The following table gives volume per atom, formation energy and band gap for 7 crystals of space group Fmm2. Each value is a calculated one. The method is optB88-vdW, and the program is SIESTA 5.4.2.

| crystal | volume per atom (Å³) | formation energy (eV/atom) | band gap (eV) |
|---|---|---|---|
| BN | 8.9 | −1.61 | 3.236 |
| AlB2N3 | 10.1 | −1.39 | 2.705 |
| Si3C | 16.1 | 0.25 | 0.000 |
| Si3Ge | 22.9 | 0.13 | 0.164 |
| Rb2Pt3Se2S2 | 25.7 | −0.82 | 1.013 |
| Si3Pb | 27.1 | 0.38 | 0.000 |
| Cs2AgAuBr3Cl3 | 30.5 | −1.46 | 0.000 |

There is an inverse trend between the band gap and the volume per atom. Crystals with a larger band gap mostly show a smaller volume per atom. Rb2Pt3Se2S2 and Si3C break the pattern. The band gap is 1.013 eV for Rb2Pt3Se2S2 and 0.000 eV for Si3C. The volume per atom is 25.7 Å³ for Rb2Pt3Se2S2 and 16.1 Å³ for Si3C, so that of Rb2Pt3Se2S2 is larger.